Table of elastic constant C44, formation energy and elastic constant C11 for crystals that contain silver

Each of the 9 crystals that contain silver in the table has its elastic constant C44, formation energy and elastic constant C11 from a calculation with PET-OMat-S, run in UPET.

| crystal | structure | C44 (GPa) | formation energy (eV/atom) | C11 (GPa) |
|---|---|---|---|---|
| Rb3Ag3As2 | R-3m | 8.30 | -0.34 | 27.52 |
| Mn2GaAgSe4 | I-42m | 21.49 | -0.44 | 63.86 |
| MnCoAgGe | F-43m | 25.52 | 0.19 | 86.35 |
| ZnAg | CsCl type | 53.53 | -0.05 | 89.83 |
| Y2CoAgBi2 | R3m | 39.38 | -0.46 | 111.62 |
| Cd3Cu7Ag2 | P-4m2 | 45.19 | 0.07 | 118.16 |
| NiCu2Ag | R-3m | 39.29 | 0.12 | 221.26 |
| Al2NiAgRu | I4mm | 78.20 | -0.42 | 222.86 |
| CuAgRu | P3m1 | 44.82 | 0.33 | 290.32 |

Al2NiAgRu has the highest elastic constant C44 in the table, 78.20 GPa, and Rb3Ag3As2 has the lowest, at 8.30 GPa. The elastic constant C44 and the elastic constant C11 tend to rise together: a higher elastic constant C44 usually comes with a higher elastic constant C11. The tendency does not hold for ZnAg and NiCu2Ag. The elastic constant C44 of ZnAg is higher (53.53 GPa against 39.29 GPa), but its elastic constant C11 is lower (89.83 GPa against 221.26 GPa).